This entry covers 14 crystals that contain cadmium. Their transverse speed of sound, bulk modulus and minimum direct gap come from PBE calculations run in VASP.

| crystal | transverse speed of sound (km/s) | bulk modulus (GPa) | minimum direct gap (eV) |
|---|---|---|---|
| CaCd2As2 (P-3m1) | 2.284 | 50 | 0.205 |
| Cd4TeSe2S (Pmm2) | 1.688 | 44 | 0.326 |
| CdPb2Se3 (P-3m1) | 1.624 | 51 | 0.575 |
| Zn2CdSe3 (P3m1) | 2.030 | 51 | 0.685 |
| ZnCdSe2 (I-42d) | 1.962 | 51 | 0.746 |
| CdPb2Te3 (P-3m1) | 1.453 | 41 | 0.814 |
| CdPdO2 (Pmna) | 1.811 | 125 | 0.944 |
| Ca2Cd2SbAsI2 (Fmm2) | 1.010 | 16 | 1.428 |
| MgCdSeS (Pmm2) | 2.082 | 50 | 1.571 |
| CsCdI2Cl (Pmmm) | 1.366 | 18 | 1.738 |
| HfCdO3 (R32) | 2.224 | 139 | 2.505 |
| Mg3CdO4 (Pm-3m) | 4.216 | 143 | 2.855 |
| Be3CdO4 (I-42m) | 4.085 | 170 | 3.057 |
| Cs2CdCl4 (I4/mmm) | 1.444 | 17 | 3.477 |

Of all the crystals listed, Cs2CdCl4 comes out with the largest minimum direct gap (3.477 eV), while CaCd2As2 has the smallest (0.205 eV). In this table, the minimum direct gap and the bulk modulus show no clear relation.